For each of 7 lutetium vacancies in crystals that contain oxygen, the table lists the maximum shift of a host atom and outward shift of the neighbours. These are computed values, obtained with MACE-MPA-0 as implemented in MACE 0.3.16.

| crystal | crystal structure | defect | max. shift of a host atom (Å) | mean outward shift of neighbours (Å) |
|---|---|---|---|---|
| LuPO4 | I4_1/amd | Lu vacancy, cell of 35 atoms | 0.087 | 0.075 |
| LuAl3O6 | R3 | Lu vacancy, cell of 39 atoms | 0.168 | 0.109 |
| LuAlO3 | R3c | Lu vacancy, cell of 39 atoms | 0.276 | 0.200 |
| Lu2TaNbO8 | P2 | Lu vacancy (site 1 of 2), cell of 23 atoms | 0.835 | 0.275 |
| LuNbO4 | P2/c | Lu vacancy, cell of 23 atoms | 0.868 | 0.291 |
| Lu2O3 | Ia-3 | Lu vacancy (site 2 of 2), cell of 39 atoms | 0.324 | 0.308 |
| RbLuO2 | R-3m | Lu vacancy, cell of 27 atoms | 0.348 | 0.343 |

The largest maximum shift of a host atom in the table belongs to the Lu vacancy in LuNbO4, at 0.868 Å. The smallest belongs to the Lu vacancy in LuPO4, at 0.087 Å. If one sorts the crystals by maximum shift of a host atom, the outward shift of the neighbours mostly increases along with it: a larger maximum shift of a host atom tends to come with a larger outward shift of the neighbours. The tendency does not hold for the Lu vacancy in Lu2TaNbO8 and the Lu vacancy in Lu2O3. With 0.835 Å against 0.324 Å, the Lu vacancy in Lu2TaNbO8 has the larger maximum shift of a host atom, but with 0.275 Å against 0.308 Å, its outward shift of the neighbours is smaller.